**Minimum direct gaps in crystals that contain tellurium**

Here we compare 7 crystals that contain tellurium. We calculate their minimum direct gaps with rVV10, using Quantum ESPRESSO 7.5. The structures come from an earlier relaxation with PBEsol. We obtain the mean atomic mass from the formula alone, not from the calculations.

| crystal | structure | minimum direct gap (eV) | mean atomic mass (u) |
|---|---|---|---|
| Ca4Te3Se | P-4m2 | 2.251 | 78 |
| Zn4Te3Se | P-4m2 | 0.977 | 90 |
| ZnCdTe2 | R3m | 0.628 | 108 |
| KLaTe2 | R-3m | 1.965 | 108 |
| Cd4Te3Se | P-4m2 | 0.388 | 114 |
| GaCd2AgTe4 | I-42m | 0.365 | 114 |
| SnPb4TeS4 | R3m | 0.177 | 120 |

On the whole, the crystals with the higher mean atomic mass have the smaller minimum direct gap. Compare KLaTe2 and Zn4Te3Se. The mean atomic mass of KLaTe2 is higher, 108 u against 90 u, but its minimum direct gap is larger: 1.965 eV against 0.977 eV. Splitting the table, we find a mean minimum direct gap of 0.460 eV among the 3 crystals that contain cadmium and 1.343 eV among the remaining ones.